Computed bulk modulus and estimated Vickers hardness of crystals of four elements

The table below gives the bulk modulus and estimated Vickers hardness of 10 crystals of four elements, all calculated with PBEsol in VASP.

| crystal | bulk modulus (GPa) | estimated Vickers hardness (GPa) |
|---|---|---|
| AlGa3P2N2 (P3m1) | 115 | 9 |
| Al2B2AsP3 (Amm2) | 110 | 11 |
| Al2InAs2P (I-4m2) | 72 | 5 |
| InBAsP (Pmn2_1) | 90 | 8 |
| AlIn2P2N (Imm2) | 91 | 6 |
| AlGaB2N4 (R3m) | 252 | 21 |
| AlIn3Sb2As2 (C2) | 51 | 4 |
| Al3InSbAs3 (Cm) | 63 | 5 |
| Al8Sb4As3P (I-4m2) | 63 | 5 |
| In2BAsP2 (P3m1) | 72 | 4 |

As a tendency, a higher bulk modulus goes with a higher estimated Vickers hardness. In2BAsP2 and Al3InSbAs3 go against this. The bulk modulus of In2BAsP2 is higher (72 GPa against 63 GPa), but its estimated Vickers hardness is lower (4 GPa against 5 GPa). The bulk modulus is highest for AlGaB2N4 (252 GPa) and lowest for AlIn3Sb2As2 (51 GPa).